Listed below are lattice parameter a and lattice parameter b for 10 crystals of space group F222 that contain silicon. None of the values is measured, since all come from LDA calculations in GPAW.

```
crystal     a (Å)  b (Å)
TiWSi4       4.62  8.158
TiVSi4       4.63  7.998
TiMoSi4      4.63  8.144
TaNbSi4      4.74  8.332
NbMoSi2Ge2   4.75  8.427
TiTaSi4      4.75  8.207
TiNbSi4      4.75  8.202
TiTaSi2Ge2   4.83  8.334
HfTaSi4      4.87  8.369
ZrTaSi4      4.90  8.397
```

Crystals with a larger lattice parameter a tend to have a larger lattice parameter b. A counterexample is found in TiNbSi4 and TaNbSi4. With 4.75 Å against 4.74 Å, TiNbSi4 has the larger lattice parameter a. With 8.202 Å against 8.332 Å, its lattice parameter b is still smaller than that of TaNbSi4. Across the table, the lattice parameter a is largest for ZrTaSi4 and smallest for TiWSi4. The two values are 4.90 Å and 4.62 Å. Crystals that contain tantalum number 5 in this table. Their mean lattice parameter a is 4.82 Å, compared with 4.68 Å for the others.